Calculated longitudinal speed of sound and transverse speed of sound of crystals of space group R32

The table lists the longitudinal speed of sound and transverse speed of sound of 13 crystals of space group R32. The values were calculated with PET-OMat-S in UPET 0.3.1.

```
crystal	longitudinal speed of sound (km/s)	transverse speed of sound (km/s)
Cr3Mo3Ge2	6.502	3.4
Au5Sb	2.943	1.0
TiCo5	5.648	2.9
Mn2FeTe3	3.054	1.9
CrFeO3	8.014	4.4
VFeO3	7.493	3.7
Ti2TaN3	7.857	4.7
V3S2	6.340	3.1
Ti3Ta3Al2	4.702	2.2
Ba3SrSi8	4.646	2.5
Ag5Sn	3.298	1.5
AlFeO3	8.843	4.9
Ta5Mo3	4.728	2.3
```

Among these crystals, the transverse speed of sound is highest for AlFeO3 and lowest for Au5Sb. The values are 4.9 km/s and 1.0 km/s. Crystals with a higher transverse speed of sound mostly have a higher longitudinal speed of sound as well. Mn2FeTe3 goes against this tendency when set beside Ag5Sn. Its transverse speed of sound is higher (1.9 km/s against 1.5 km/s). Its longitudinal speed of sound is lower (3.054 km/s against 3.298 km/s). The 3 crystals that contain oxygen have a mean transverse speed of sound of 4.3 km/s. The others have a mean of 2.5 km/s.